### Table of Fermi velocity and density of states near the Fermi level for crystals that contain copper

I calculated the Fermi velocity and density of states near the Fermi level for 10 crystals that contain copper with LDA, using FLEUR MaX-R8.1, and list the results below. All structures used here had first been relaxed with r2SCAN+D3(BJ). Note on the table: the mean atomic mass is taken from the formula and is not a calculated quantity.

| crystal | mean Fermi velocity (×10⁵ m/s) | DOS within 0.2 eV of the Fermi level (states/eV per atom) | mean atomic mass (u) |
|---|---|---|---|
| CuS (rock salt) | 7.87 | 0.507 | 47.80 |
| CuTe (Pmmn) | 7.35 | 0.352 | 95.57 |
| CuN2 (fluorite) | 6.59 | 0.321 | 30.52 |
| CuSe (zinc blende) | 5.48 | 0.778 | 71.26 |
| CuS2 (R-3m) | 5.39 | 0.602 | 42.56 |
| CuSe (Pmmn) | 5.25 | 0.459 | 71.26 |
| CuS (zinc blende) | 5.14 | 0.785 | 47.80 |
| CuSe (P4/nmm) | 4.58 | 0.673 | 71.26 |
| CuS (wurtzite) | 4.51 | 0.744 | 47.80 |
| CuO2 (R-3m) | 2.25 | 0.907 | 31.85 |

I find the largest value of density of states near the Fermi level for CuO2, 0.907 states/eV per atom, and the smallest for CuN2, 0.321 states/eV per atom. Where the Fermi velocity is higher, the density of states near the Fermi level tends to be lower. CuS (rock salt) goes against this. Its Fermi velocity is higher than that of CuN2 (7.87 ×10⁵ m/s against 6.59 ×10⁵ m/s), yet its density of states near the Fermi level is higher (0.507 states/eV per atom against 0.321 states/eV per atom).